Computed outward shift of the neighbours, defect formation energy, maximum shift of a host atom and density of states near the Fermi level of point defects in crystals that contain boron

This entry collects outward shift of the neighbours, defect formation energy, maximum shift of a host atom and density of states near the Fermi level of 10 point defects in crystals that contain boron, each obtained with r2SCAN in VASP.

```
crystal   crystal structure                                              defect  mean outward shift of neighbours (Å)  defect formation energy (eV)  max. shift of a host atom (Å)  DOS within 0.4 eV of the Fermi level (states/eV per atom)
WB2                P6_3/mmc                         W vacancy, cell of 47 atoms                                -0.050                         0.954                            0.1                                                       0.25
AlInB2P4                R3m                        Al vacancy, cell of 31 atoms                                -0.220                         3.161                            0.3                                                       0.20
GaBAsP                 P3m1                  As-on-B antisite, cell of 36 atoms                                 0.351                         0.859                            0.4                                                       0.07
LaCo2B2              I4/mmm                        La vacancy, cell of 24 atoms                                -0.016                         3.642                            0.2                                                       0.39
Hf4BC3                Pm-3m  Hf vacancy (next to 2 B and 4 C), cell of 31 atoms                                 0.093                         9.045                            0.1                                                       0.31
ReB2               P6_3/mmc                         B vacancy, cell of 53 atoms                                -0.034                         2.671                            0.0                                                       0.26
B4AsN3                 Pmm2                        As vacancy, cell of 31 atoms                                -0.135                        -0.818                            0.5                                                       0.08
ZrB2                 P6/mmm                        Zr vacancy, cell of 23 atoms                                -0.003                         2.656                            0.0                                                       0.17
YB4                  P4/mbm           B vacancy (site 1 of 3), cell of 39 atoms                                 0.036                         2.069                            0.3                                                       0.16
Ru2B3              P6_3/mmc    Ru-on-B antisite (6-fold site), cell of 40 atoms                                 0.178                         8.061                            0.2                                                       0.36
```

The defect formation energy of the Hf vacancy in Hf4BC3, 9.045 eV, is the highest defect formation energy listed, while that of the As vacancy in B4AsN3, -0.818 eV, is the lowest defect formation energy. As a rule, though not strictly, densities of states near the Fermi level and defect formation energies rise together in this table.

Compare the W vacancy in WB2 with the Zr vacancy in ZrB2: the density of states near the Fermi level is 0.25 states/eV per atom against 0.17 states/eV per atom, while the defect formation energy is 0.954 eV against 2.656 eV, so the defect formation energy of the W vacancy in WB2 is lower despite its higher density of states near the Fermi level. The La vacancy in LaCo2B2 is also an exception: its density of states near the Fermi level of 0.39 states/eV per atom is higher than the 0.31 states/eV per atom of the Hf vacancy in Hf4BC3, yet its defect formation energy of 3.642 eV is lower than that of the Hf vacancy in Hf4BC3 (9.045 eV). Each defect is neutral, and atoms that are added or removed are exchanged with the pure elements.